## Table of density and minimum direct gap for crystals of space group P4mm

This table gives calculated density and minimum direct gap for 12 crystals of space group P4mm. The method is vdW-DF-C09, and the program is SIESTA.

```
crystal	density (g/cm³)	minimum direct gap (eV)
Na2Mg2SbP	2.83	0.85
MgSnO2	4.32	1.75
Cs2Mg2SbP	4.12	1.06
K2TaNbO6	5.85	2.05
PbTiO3	8.21	1.84
ZrSnPb2O6	8.38	2.43
Rb2Mg2SbP	3.48	1.15
MgSn5O6	5.70	1.50
ZrHfPb2O6	9.06	2.34
K2Mg2SbP	2.78	1.21
HfTiPb2O6	9.24	1.91
BaTiO3	6.07	2.15
```

As a rule, though not without exceptions, a higher density goes with a larger minimum direct gap in this table. Compare Cs2Mg2SbP with K2Mg2SbP: a higher density for Cs2Mg2SbP (4.12 g/cm³ against 2.78 g/cm³) comes with a smaller minimum direct gap (1.06 eV against 1.21 eV). Averaged over the 4 crystals that contain lead, the density is 8.72 g/cm³. For the remaining crystals it is 4.39 g/cm³.